All values in this table were calculated with PET-OMat-S, using UPET 0.3.1. It covers the surface energy and mean nearest-neighbour distance of 10 films with (110) faces.

\begin{tabular}{lrrrr}
\hline
crystal & crystal structure & film & surface energy (J/m²) & mean nearest-neighbour distance (Å) \\
\hline
FeRh(110) & CsCl type & 8.4 Å & 1.919 & 2.558 \\
VAlFe2(110) & Heusler & 4.0 Å & 2.575 & 2.371 \\
HfCo(110) & CsCl type & 8.9 Å & 1.513 & 2.618 \\
InCuSe2(110) & I-42d & 6.1 Å & 0.308 & 2.435 \\
CdS(110) & zinc blende & 12.5 Å & 0.352 & 2.523 \\
CoNiPdPt(110) & P4mm & 3.8 Å & 1.919 & 2.499 \\
Ga2Au(110) & antifluorite & 11.0 Å & 0.646 & 2.661 \\
TaNb3(110) & Fm-3m & 4.6 Å & 2.116 & 2.741 \\
ZrTi2CN2(110) & I4mm & 6.6 Å & 1.218 & 2.115 \\
Mn2FeNi(110) & P4mm & 3.5 Å & 2.426 & 2.415 \\
\hline
\end{tabular}

Sorting the entries by surface energy did not bring any order into the mean nearest-neighbour distance.